Computed density, band gap and formation energy of crystals that contain oxygen

Using the unnamed code and PBEsol, we determined the density, band gap and formation energy of 14 crystals that contain oxygen. The table summarizes these results. The column for mean atomic mass followed from the composition alone and did not depend on the calculations.

| crystal | structure | density (g/cm³) | band gap (eV) | formation energy (eV/atom) | mean atomic mass (u) |
|---|---|---|---|---|---|
| HfVO4 | Pc | 7.8 | 0.00 | -2.935 | 48.9 |
| HfTi2MoO8 | Cmm2 | 6.2 | 0.00 | -2.857 | 41.5 |
| ScAl2GaO6 | Cm | 4.4 | 3.83 | -2.824 | 26.5 |
| BaTi2PbO6 | Amm2 | 7.1 | 2.27 | -2.801 | 53.6 |
| TiWO5 | I4mm | 4.3 | 0.70 | -2.430 | 44.5 |
| Na6WSiO8 | P2 | 4.2 | 3.06 | -2.060 | 29.9 |
| TiSn3O8 | Immm | 6.3 | 1.88 | -2.057 | 44.3 |
| WMoO4 | Pc | 8.7 | 0.00 | -2.033 | 57.3 |
| TaIrO4 | Cmmm | 10.8 | 0.00 | -1.848 | 72.9 |
| SrRuO3 | Cmcm | 6.6 | 0.00 | -1.847 | 47.3 |
| NbVIr2O8 | Pmmm | 8.5 | 0.00 | -1.687 | 54.7 |
| BaRu2O6 | P-31m | 5.5 | 0.00 | -1.524 | 48.4 |
| CdCu3O4 | Pm | 6.5 | 0.00 | -0.549 | 45.9 |
| Fe2SeO | Cmmm | 6.5 | 0.00 | -0.489 | 51.7 |

Crystals with a higher density mostly showed a higher mean atomic mass as well. One deviation concerned HfTi2MoO8 and TiWO5. Although HfTi2MoO8 had the higher density, with 6.2 g/cm³ against 4.3 g/cm³, its mean atomic mass (41.5 u) was lower than that of TiWO5 (44.5 u). Although its atoms were heavier, TiWO5 was the less dense of the two, because they took up more room (17.29 Å³ per atom against 11.08 Å³ for HfTi2MoO8). Since density is the mean atomic mass divided by the volume per atom, this accounted for the difference. Of the crystals listed, TaIrO4 had the highest density (10.8 g/cm³) and Na6WSiO8 the lowest (4.2 g/cm³). It is known that band gaps from PBEsol tend to be smaller than measured band gaps.